For 13 crystals of space group Imm2, the table gives maximum zone-centre phonon frequencies without LO shift as calculated with PET-OMat-S+D3(BJ) in UPET. The mean atomic mass needs no calculation beyond the formula.

\begin{tabular}{lrr}
\hline
crystal & mean atomic mass (u) & max. phonon at Γ, no LO shift (cm⁻¹) \\
\hline
LuScAlN3 & 48.15 & 625 \\
In5AsP4 & 77.29 & 331 \\
InB3N4 & 25.41 & 1612 \\
Ga5AsP4 & 54.74 & 384 \\
Al5AsP4 & 33.37 & 454 \\
Al3Ga2As3P2 & 50.71 & 436 \\
Zn2HgSe2S & 86.89 & 275 \\
W2TeS3 & 98.58 & 419 \\
Al2InP2N & 40.79 & 716 \\
AlIn2As3 & 80.23 & 342 \\
Zr3Si3N8 & 33.57 & 876 \\
Lu3NiPt2Bi3 & 177.86 & 177 \\
Ga2B3PN4 & 25.89 & 972 \\
\hline
\end{tabular}

At 1612 cm⁻¹, the maximum zone-centre phonon frequency without LO shift of InB3N4 is the highest in the table. At 177 cm⁻¹, that of Lu3NiPt2Bi3 is the lowest. The mean atomic mass mostly falls as the maximum zone-centre phonon frequency without LO shift rises: a higher maximum zone-centre phonon frequency without LO shift tends to mean a lower mean atomic mass.

Against this tendency, W2TeS3 has a higher maximum zone-centre phonon frequency without LO shift than In5AsP4 (419 cm⁻¹ against 331 cm⁻¹) and yet a higher mean atomic mass (98.58 u against 77.29 u). The 5 crystals that contain nitrogen have a mean maximum zone-centre phonon frequency without LO shift of 960 cm⁻¹, the others one of 352 cm⁻¹. In the series Al5AsP4 454 cm⁻¹, Ga5AsP4 384 cm⁻¹, In5AsP4 331 cm⁻¹, one element moves down its group and the maximum zone-centre phonon frequency without LO shift falls at each step.